Calculated maximum shift of a host atom and outward shift of the neighbours of point defects in crystals that contain indium

We calculated the maximum shift of a host atom and outward shift of the neighbours of 19 point defects in crystals that contain indium with PBE. The calculations used GPAW 26.7.0. The table gives the results.

| crystal | crystal structure | defect | max. shift of a host atom (Å) | mean outward shift of neighbours (Å) |
|---|---|---|---|---|
| GaIn2Te3 | Immm | Te-on-In antisite, cell of 30 atoms | 0.102 | 0.064 |
| AlIn3N4 | P3m1 | In vacancy (site 1 of 3), cell of 31 atoms | 0.348 | 0.194 |
| InP | zinc blende | In vacancy, cell of 31 atoms | 0.144 | −0.144 |
| KInBr2 | P-3m1 | In-on-K antisite, cell of 36 atoms | 0.027 | −0.001 |
| AlIn2SbAs2 | I-4m2 | Al vacancy, −3% biaxial strain in the (001) plane, cell of 29 atoms | 0.252 | −0.226 |
| GaInSbAs | R3m | Sb vacancy, cell of 27 atoms | 0.893 | −0.134 |
| AlIn3P4 | P-43m | Al vacancy, cell of 31 atoms | 0.065 | −0.065 |
| In2AsP | P-4m2 | In vacancy, cell of 31 atoms | 0.340 | −0.196 |
| In2TeC | R3m | In vacancy (3-fold site), −1% biaxial strain in the (0001) plane, cell of 27 atoms | 0.506 | 0.505 |
| AlGa3In2As6 | C2 | Al-on-In antisite (site 1 of 2), cell of 36 atoms | 0.143 | −0.130 |
| AlGa2InAs4 | Pm | As vacancy (next to 3 Ga and 1 In), cell of 31 atoms | 0.954 | −0.181 |
| AlIn2As2P | P3m1 | As vacancy (next to 1 Al and 3 In), cell of 23 atoms | 0.348 | −0.192 |
| AlInCu2O4 | P2/m | In-on-Al antisite, −0.8% biaxial strain in the (001) plane, cell of 32 atoms | 0.223 | 0.199 |
| In3AsP2 | I-4m2 | As-on-In antisite (next to 4 P), cell of 30 atoms | 0.029 | −0.029 |
| GaInAs2 | R3m | Ga vacancy (site 2 of 2), cell of 31 atoms | 0.534 | −0.203 |
| GaInS3 | R32 | In vacancy, cell of 29 atoms | 1.711 | 0.089 |
| Ga2InAs3 | P3m1 | Ga vacancy (site 2 of 2), cell of 23 atoms | 0.473 | −0.242 |
| InBi2SbTe6 | – | Te vacancy (next to 4 Bi, 1 In and 1 Sb), sheet, cell of 19 atoms | 0.366 | −0.081 |
| InCuSe2 | I-42d | Se-on-In antisite, cell of 32 atoms | 0.153 | 0.074 |

The In vacancy in GaInS3 has the largest maximum shift of a host atom, 1.711 Å. The In-on-K antisite in KInBr2 has the smallest maximum shift of a host atom, 0.027 Å. No clear trend connects the maximum shift of a host atom with the outward shift of the neighbours in this set.